# Calculated lattice parameter a, formation energy and lattice parameter b of crystals of space group Ama2 that contain sulfur

Below are 8 crystals of space group Ama2 that contain sulfur with their lattice parameter a, formation energy and lattice parameter b, each calculated in UPET using PET-OMat-S.

| crystal | a (Å) | formation energy (eV/atom) | b (Å) |
|---|---|---|---|
| CuAgHgGeS4 | 8.291 | -0.169 | 7.9266 |
| CdCu2SiS4 | 7.577 | -0.379 | 7.5120 |
| Cu2ZnSnS4 | 7.730 | -0.395 | 7.7966 |
| In2CdS4 | 8.203 | -0.584 | 8.2106 |
| TiZnCu2Se2S2 | 7.724 | -0.608 | 7.7499 |
| ZnIn2S4 | 7.895 | -0.630 | 7.8866 |
| Zn4TeSe2S | 8.175 | -0.651 | 8.1812 |
| LiGa2CuS4 | 7.611 | -0.754 | 7.6857 |

- Of all entries, CuAgHgGeS4 has the largest lattice parameter a, 8.291 Å, and CdCu2SiS4 the smallest, 7.577 Å.
- As a rule, where the lattice parameter a is larger, the lattice parameter b is larger too.
- Not every pair follows the rule. The lattice parameter a of CuAgHgGeS4 is larger than that of In2CdS4, 8.291 Å against 8.203 Å, yet its lattice parameter b, 7.9266 Å, is smaller than that of In2CdS4, 8.2106 Å.
- Of the crystals listed, 5 contain copper. Their mean lattice parameter a is 7.787 Å, that of the others 8.091 Å.